This table holds calculated gap between filled and empty levels and distance to the site's neighbours for 10 point defects in crystals that contain germanium. I ran the calculations in VASP 6.6.1 at the HSE06 level.

| crystal | crystal structure | defect | gap between filled and empty levels (eV) | mean distance to neighbours (Å) |
|---|---|---|---|---|
| In2Ge2O7 | C2/m | 25% Si | 4.08 | 1.64 |
| GeN2 | Pa-3 | 12.5% F | 3.34 | 2.08 |
| GeO2 | rutile | 25% Pb | 2.49 | 2.09 |
| MgCu2GeTe4 | I-42m | 25% As | 0.00 | 2.44 |
| MgGeO3 | R-3 | 16.7% S | 4.53 | 2.52 |
| Zr3GeO8 | I-42m | P-doped, cell of 24 atoms | 1.64 | 2.53 |
| CdGeAs2 | I-42d | Sb-doped, cell of 40 atoms | 0.00 | 2.63 |
| Mg8SiGe3 | Pm-3m | Sb-doped, cell of 24 atoms | 0.00 | 2.92 |
| Ge2TeSe | – | 11.1% Br, sheet | 0.00 | 2.96 |
| CuAgHgGeTe4 | I-4 | Na-doped, cell of 40 atoms | 0.00 | 3.01 |

I split the table into the 4 crystals that contain oxygen and the others. The mean gap between filled and empty levels is 3.19 eV for the first group and 0.56 eV for the second. I find that a larger gap between filled and empty levels usually goes with a smaller distance to the site's neighbours here. The tendency does not hold for MgGeO3 with 16.7% S and GeN2 with 12.5% F. The gap between filled and empty levels of MgGeO3 with 16.7% S is larger (4.53 eV against 3.34 eV), but its distance to the site's neighbours (2.52 Å) is larger than that of GeN2 with 12.5% F (2.08 Å).